For 8 films with (001) faces, the mean nearest-neighbour distance and surface energy given below were calculated with r2SCAN+D3(BJ)-ATM using the unnamed code.

| crystal | crystal structure | film | mean nearest-neighbour distance (Å) | surface energy (J/m²) |
|---|---|---|---|---|
| SiO2(001) | P4_2/mnm | 4.0 Å | 1.65 | 3.411 |
| RuSi(001) | P2_13 | 11.8 Å | 2.39 | 2.553 |
| HfN(001) | rock salt | 18.2 Å | 2.22 | 1.846 |
| Mg4Zn3O7(001) | C2/m | 13.4 Å | 2.04 | 1.692 |
| PdGe(001) | Pnma | 6.2 Å | 2.48 | 1.514 |
| BeAu(001) | P2_13 | 9.3 Å | 2.38 | 1.371 |
| ThGeO4(001) | I4_1/a | 8.6 Å | 1.86 | 1.205 |
| Li2TiF6(001) | P4_2/mnm | 18.1 Å | 1.89 | 0.405 |

PdGe(001) has the largest mean nearest-neighbour distance in the table, 2.48 Å, and SiO2(001) the smallest, 1.65 Å. No clear link between surface energy and mean nearest-neighbour distance can be seen in these values.